Here are 14 crystals of space group R-3c with their density, formation energy and mean nearest-neighbour distance. None of these numbers were measured. They come from MACE-MPA-0 calculations run in MACE. One column needs no calculation. The mean atomic mass comes straight from the formula.

\begin{tabular}{lrrrr}
\hline
crystal & density (g/cm³) & mean atomic mass (u) & formation energy (eV/atom) & mean nearest-neighbour distance (Å) \\
\hline
Hf3N2 & 13.410 & 112.70 & -1.496 & 2.242 \\
Hf3O & 13.382 & 137.87 & -1.441 & 2.243 \\
HgPbO3 & 10.178 & 91.16 & -0.741 & 2.220 \\
GaBiO3 & 8.991 & 65.34 & -1.608 & 2.079 \\
GdAlO3 & 7.324 & 46.45 & -3.421 & 1.988 \\
AgSbO3 & 7.323 & 55.53 & -1.038 & 2.103 \\
TeO3 & 5.996 & 43.90 & -1.009 & 1.950 \\
Sr3LiIrO6 & 5.981 & 50.73 & -2.275 & 2.165 \\
LaScO3 & 5.709 & 46.37 & -3.664 & 2.155 \\
ZnGeO3 & 5.331 & 37.20 & -1.511 & 1.815 \\
ZnCO3 & 4.218 & 25.08 & -1.581 & 1.468 \\
ZnSiO3 & 4.188 & 28.29 & -2.053 & 1.708 \\
BaMgC2O6 & 3.645 & 28.17 & -2.331 & 1.530 \\
Na3AgO2 & 3.538 & 34.81 & -1.045 & 2.197 \\
\hline
\end{tabular}

There is a clear trend. A higher density tends to come with a higher mean atomic mass. A few crystals may break it. The tendency does not hold for ZnCO3 and Na3AgO2. With 4.218 g/cm³ against 3.538 g/cm³, ZnCO3 has the higher density, but with 25.08 u against 34.81 u, its mean atomic mass is lower. In Na3AgO2, the atoms are heavier than in ZnCO3. On that basis alone, Na3AgO2 would be the denser material. But its atoms spread out over 16.335 Å³ each, against 9.872 Å³ in ZnCO3. So Na3AgO2 is less dense. The density ranges from 3.538 g/cm³ for Na3AgO2 up to 13.410 g/cm³ for Hf3N2.